The mean nearest-neighbour distance and formation energy of 7 crystals that contain vanadium are given below. Each value is a calculated result. The calculations used PET-OMat-S in UPET.

```
crystal  structure  mean nearest-neighbour distance (Å)  formation energy (eV/atom)
VGe3         Pm-3n                                2.616                        0.18
V2In        I4/mmm                                2.637                        0.05
ZrVW          Imma                                2.797                       -0.08
VNiPd         Imm2                                2.571                       -0.22
VIr2W         Imma                                2.582                       -0.33
TiVSi4      P2_1/m                                2.478                       -0.43
VCoSi        P-62m                                2.361                       -0.54
```

Of all crystals here, VGe3 has the highest formation energy. Its value is 0.18 eV/atom. The lowest formation energy is that of VCoSi, at -0.54 eV/atom. Crystals with a higher formation energy mostly have a larger mean nearest-neighbour distance as well. This is a tendency, not a strict rule. An exception: VGe3 has a formation energy of 0.18 eV/atom, above the -0.08 eV/atom of ZrVW. Its mean nearest-neighbour distance, 2.616 Å, is smaller than the 2.797 Å of ZrVW.